The following table gives the lattice parameter a and density of 10 crystals of space group P2_13. The values are results of LDA calculations carried out in SIESTA. The mean atomic mass is not a calculated result. It follows directly from the chemical formula.

| crystal | a (Å) | mean atomic mass (u) | density (g/cm³) |
|---|---|---|---|
| NiSbS | 5.809 | 70.8 | 7.20 |
| SnSO | 5.732 | 55.6 | 5.88 |
| CoSbS | 5.718 | 70.9 | 7.56 |
| HfSO | 5.591 | 75.5 | 8.61 |
| OsSi | 4.729 | 109.2 | 13.71 |
| IrSi | 4.709 | 110.2 | 14.01 |
| RhSi | 4.657 | 65.5 | 8.62 |
| BeAu | 4.625 | 103.0 | 13.83 |
| FeSi | 4.379 | 42.0 | 6.64 |
| CoSi | 4.358 | 43.5 | 6.98 |

Whether the mean atomic mass is high or low tells little about the lattice parameter a of these crystals. Averaged over the 4 crystals that contain sulfur, the lattice parameter a is 5.713 Å, against 4.576 Å for the others. Each step down the group gives a higher value of lattice parameter a: CoSi 4.358 Å, RhSi 4.657 Å, IrSi 4.709 Å. The lattice parameter a ranges from 4.358 Å for CoSi to 5.809 Å for NiSbS.